Table of static permittivity, maximum zone-centre phonon frequency without LO shift and mean nearest-neighbour distance for crystals that contain tellurium

Using the unnamed code and r2SCAN+D3(BJ)-ATM, we obtained the static permittivity, maximum zone-centre phonon frequency without LO shift and mean nearest-neighbour distance of 9 crystals that contain tellurium, listed in the table that follows.

```
crystal,structure,static relative permittivity,"max. phonon at Γ, no LO shift (cm⁻¹)",mean nearest-neighbour distance (Å)
ZnTe,zinc blende,10.32,180.4,2.6349
Mg3ZnTe4,P-43m,7.96,280.0,2.7076
TeSeO6,R-3,16.66,800.1,1.8102
WTeSe,P6_3mc,13.67,283.0,2.6014
TaCuAg2Te4,P-42m,7.76,209.8,2.6243
BaSrTe2,R-3m,10.77,135.6,3.3953
MoTeSe,R3m,15.29,322.9,2.5986
MgTe,wurtzite,7.21,269.8,2.7854
CaTe,rock salt,11.18,163.6,3.1713
```

Looking at the mean nearest-neighbour distance, the largest value belongs to BaSrTe2 (3.3953 Å) and the smallest to TeSeO6 (1.8102 Å). Broadly, where the mean nearest-neighbour distance is larger, the maximum zone-centre phonon frequency without LO shift is lower. One departure concerns Mg3ZnTe4 and TaCuAg2Te4. With 2.7076 Å, Mg3ZnTe4 has a larger mean nearest-neighbour distance than TaCuAg2Te4 with 2.6243 Å, but its maximum zone-centre phonon frequency without LO shift is higher: 280.0 cm⁻¹ compared with 209.8 cm⁻¹. Another case runs against the tendency as well. Although the mean nearest-neighbour distance of MgTe (2.7854 Å) is larger than that of ZnTe (2.6349 Å), the maximum zone-centre phonon frequency without LO shift of MgTe is higher than that of ZnTe, with 269.8 cm⁻¹ against 180.4 cm⁻¹.